## A comparison of maximum shift of a host atom and maximum gap near the Fermi level for point defects in crystals that contain fluorine

The 17 point defects in crystals that contain fluorine in the table below are compared by their maximum shift of a host atom and maximum gap near the Fermi level, which were computed with VASP at the r2SCAN level.

```
crystal    crystal structure                                      defect  max. shift of a host atom (Å)  max. gap near the Fermi level (eV)
Cs2SiF6                Fm-3m           Cu interstitial, cell of 37 atoms                           0.01                                2.19
AlF3               ReO3 type            H interstitial, cell of 33 atoms                           0.01                                4.77
CaF2                fluorite                 F vacancy, cell of 23 atoms                           0.01                                5.72
AgAuF4                I4/mcm         Ag-on-Au antisite, cell of 24 atoms                           0.03                                1.10
CsRbKCrF6              F-43m         Cs-on-Rb antisite, cell of 40 atoms                           0.04                                3.59
BaIF                  P4/nmm                 I vacancy, cell of 23 atoms                           0.12                                3.40
SrF2                fluorite           Li interstitial, cell of 25 atoms                           0.15                                7.25
BaZnAsF               P4/nmm                Ba vacancy, cell of 31 atoms                           0.25                                0.69
Mg3CdF8                 P2/m  Mg vacancy (site 2 of 2), cell of 23 atoms                           0.36                                5.20
NaBiF6                 Fm-3m           Bi interstitial, cell of 33 atoms                           0.45                                4.14
RbNaF2                  R-3m           Na interstitial, cell of 29 atoms                           0.49                                6.45
FeF3                    R-3c           Kr interstitial, cell of 33 atoms                           0.59                                1.34
H4NF                  P6_3mc   H vacancy (site 2 of 2), cell of 35 atoms                           0.61                                3.71
InBF4                   Pnma   F vacancy (site 1 of 3), cell of 23 atoms                           0.75                                1.98
CaZnF4                I4_1/a                Zn vacancy, cell of 23 atoms                           0.83                                6.45
PbF2                    Pnma            F interstitial, cell of 25 atoms                           1.20                                3.51
BaClF                 P4/nmm           Ba interstitial, cell of 25 atoms                           2.14                                4.03
```

The maximum shift of a host atom does not follow the maximum gap near the Fermi level in any obvious pattern across this set of crystals.